## Drude plasma energy, Young's modulus and elastic constant C12 across crystals that contain iridium

Below are calculated values of the Drude plasma energy, Young's modulus and elastic constant C12 for 14 crystals that contain iridium. The method throughout was PBE, run in VASP.

```
crystal,Drude plasma energy (eV),Young's modulus (GPa),C12 (GPa)
AlAgPtIr (P4mm),5.6,148,80.3
AlCo2Ir (P4/mmm),4.8,234,100.9
Ir2P (antifluorite),7.6,255,125.6
Al2CuIr (P4/mmm),5.5,189,126.2
Ir2Sb (antifluorite),6.6,170,150.8
Al3RhIr2 (P4/mmm),4.3,277,153.6
PdIr (P4/mmm),7.4,299,155.2
Al2RhIr (P4/mmm),4.6,250,161.5
Al2CoIr (Heusler),4.2,240,162.9
Pd3Ir (Cu3Au type),7.5,223,174.2
ScIr3 (Cu3Au type),6.3,297,202.5
ZrIr3 (Cu3Au type),6.0,385,203.6
FeIr3 (Cu3Au type),6.0,405,203.6
TaIr3 (Cu3Au type),5.2,515,223.5
```

Of the crystals listed, Ir2P has the highest Drude plasma energy, at 7.6 eV, whilst Al2CoIr has the lowest, at 4.2 eV. In this table there is no clear relation between Young's modulus and Drude plasma energy.

Averaged over the 6 crystals that contain aluminium, the Drude plasma energy is 4.8 eV. For the remainder the average is 6.6 eV. Ir2P and Al2RhIr have almost the same Young's modulus (255 GPa and 250 GPa), yet their values of Drude plasma energy differ clearly: 7.6 eV against 4.6 eV.